## Table of substitution energy and distance to the site's neighbours for fluorine-doped crystals that contain oxygen

Calculations with PBE in Quantum ESPRESSO gave the substitution energy and distance to the site's neighbours of 13 fluorine-doped crystals that contain oxygen, which are collected in the table below.

| crystal | crystal structure | defect | substitution energy (eV) | mean distance to neighbours (Å) |
|---|---|---|---|---|
| LiO2 | Pnnm | F-doped, cell of 24 atoms | -0.379 | 1.508 |
| Li2PdP2O7 | Imma | F-doped, cell of 24 atoms | 1.342 | 1.854 |
| Ta2O5 | Cmmm | F-doped, cell of 28 atoms | 0.475 | 2.100 |
| IrO2 | P4_2/mnm | F-doped, cell of 24 atoms | 0.322 | 2.101 |
| Mn3Cd2O8 | P6_3mc | F-doped, cell of 26 atoms | -0.564 | 2.139 |
| ZrHfO4 | P-4m2 | F-doped, cell of 24 atoms | 1.776 | 2.143 |
| TiO2 | I4_1/amd | F-doped, +2.4% biaxial strain in the (001) plane, cell of 30 atoms | -0.591 | 2.154 |
| LiTiO2 | P4/mmm | F-doped, cell of 32 atoms | 0.362 | 2.177 |
| Sr3Ti2SnO9 | P4/mmm | F-doped, cell of 30 atoms | -0.257 | 2.204 |
| TiO | Pm-3m | F-doped, cell of 24 atoms | 0.078 | 2.230 |
| MgZnO2 | R-3m | F-doped, cell of 28 atoms | 0.845 | 2.291 |
| PbO2 | P4_2/mnm | F-doped, cell of 24 atoms | -2.332 | 2.375 |
| Sr3PbO | Pm-3m | F-doped, cell of 35 atoms | 0.551 | 2.721 |

The distance to the site's neighbours and the substitution energy did not appear to be related in any clear way for these crystals. With almost the same distance to the site's neighbours (2.139 Å against 2.143 Å), F-doped Mn3Cd2O8 and F-doped ZrHfO4 still differed markedly in substitution energy (-0.564 eV against 1.776 eV). Defect energies were computed for neutral defects, with atoms exchanged against the pure elements.